# Maximum atomic spin moment, change in volume per atom, distance to the site's neighbours and gap between filled and empty levels of vanadium-doped crystals that contain oxygen

This table holds calculated maximum atomic spin moment, change in volume per atom, distance to the site's neighbours and gap between filled and empty levels of 7 vanadium-doped crystals that contain oxygen. Method: HSE06, program: unnamed code.

```
crystal,crystal structure,defect,max. spin moment of an atom (μB),change in volume (%),mean distance to neighbours (Å),gap between filled and empty levels (eV)
HfO2,P4_2/nmc,"V-doped, cell of 48 atoms",0.8,0.5,1.8128,2.98
MgTi2O5,Cmcm,"V-doped, cell of 48 atoms",0.8,-0.2,1.9532,3.43
Ba2SnO4,I4/mmm,"V-doped, cell of 35 atoms",0.9,-1.6,1.9652,3.31
BaZrO3,I4/mcm,"V-doped, cell of 40 atoms",0.9,-2.0,1.9843,3.07
In2O3,R-3c,"V-doped, cell of 40 atoms",1.7,-1.3,2.0724,1.46
ZrO2,Pca2_1,"V-doped, cell of 48 atoms",0.8,-0.3,2.1173,3.39
NiO,R-3m,"V-doped, cell of 52 atoms",2.4,0.5,2.1308,2.05
```

V-doped MgTi2O5 has the largest gap between filled and empty levels in the table, 3.43 eV, and V-doped In2O3 the smallest, 1.46 eV. A smaller maximum atomic spin moment is mostly found in crystals whose gap between filled and empty levels is larger. The trend fails for V-doped Ba2SnO4 against V-doped HfO2. Gap between filled and empty levels: 3.31 eV and 2.98 eV. Maximum atomic spin moment: 0.9 μB and 0.8 μB. So V-doped Ba2SnO4 has the larger gap between filled and empty levels, yet its maximum atomic spin moment is larger.